How crystals of space group P6_3/mmc differ in net spin moments per atom

For 7 crystals of space group P6_3/mmc, the net spin moments per atom shown below come from calculations with rSCAN, run in VASP. Before these calculations, the crystal structures had been relaxed with PBEsol. Unlike the other columns, the mean atomic mass needs no calculation, since the formula alone fixes it.

| crystal | mean atomic mass (u) | net moment per atom (μB) |
|---|---|---|
| EuAgSb | 127.2 | 2.334 |
| EuAuSb | 156.9 | 2.333 |
| Fe2W | 98.5 | 1.526 |
| VPtSi | 91.4 | 0.779 |
| BaMnO3 | 48.1 | 0.600 |
| CsVCl3 | 58.0 | 0.600 |
| Nb2MnCo3 | 69.6 | 0.413 |

By and large, the higher the mean atomic mass, the larger the net spin moment per atom. Nb2MnCo3 and BaMnO3 go against this tendency. Nb2MnCo3 has the higher mean atomic mass (69.6 u against 48.1 u), yet its net spin moment per atom is smaller than that of BaMnO3: 0.413 μB compared with 0.600 μB. Looking at net spin moment per atom alone, EuAgSb leads with 2.334 μB, and Nb2MnCo3 trails with 0.413 μB.